Here we give calculated maximum gap near the Fermi level and distance to the site's neighbours for 10 tin-doped crystals. All values come from PBE runs in VASP 6.6.1.

| crystal | crystal structure | defect | max. gap near the Fermi level (eV) | mean distance to neighbours (Å) |
|---|---|---|---|---|
| AlGa3In4N8 | Pm | Sn-doped, cell of 32 atoms | 0.299 | 2.116 |
| Al2SbAs | P-4m2 | Sn-doped, cell of 32 atoms | 0.411 | 2.802 |
| AlAgSe2 | I-42d | Sn-doped, cell of 32 atoms | 0.513 | 2.723 |
| Al3GaSb2P2 | P-4m2 | Sn-doped, cell of 32 atoms | 0.594 | 2.632 |
| InGaZnO4 | R3m | Sn-doped, cell of 28 atoms | 0.708 | 2.059 |
| MgZnO2 | P3m1 | Sn-doped, cell of 36 atoms | 1.177 | 2.298 |
| TaSbO5 | Pm | Sn-doped, cell of 28 atoms | 1.346 | 2.063 |
| Al5Ga2InN8 | P-42m | Sn-doped, cell of 32 atoms | 1.869 | 2.092 |
| LaVO4 | I4_1/amd | Sn-doped, cell of 36 atoms | 3.006 | 1.962 |
| SiO2 | P4_2/mnm | Sn-doped, cell of 48 atoms | 4.369 | 1.995 |

- Across the table, maximum gap near the Fermi level and distance to the site's neighbours mostly move in opposite directions, a larger maximum gap near the Fermi level usually meaning a smaller distance to the site's neighbours.
- Sn-doped AlAgSe2 runs against this trend: its maximum gap near the Fermi level is larger than that of Sn-doped AlGa3In4N8 (0.513 eV against 0.299 eV), yet its distance to the site's neighbours, at 2.723 Å, is larger than the 2.116 Å of Sn-doped AlGa3In4N8.
- Of all entries, Sn-doped Al2SbAs has the largest distance to the site's neighbours, at 2.802 Å, and Sn-doped LaVO4 the smallest, at 1.962 Å.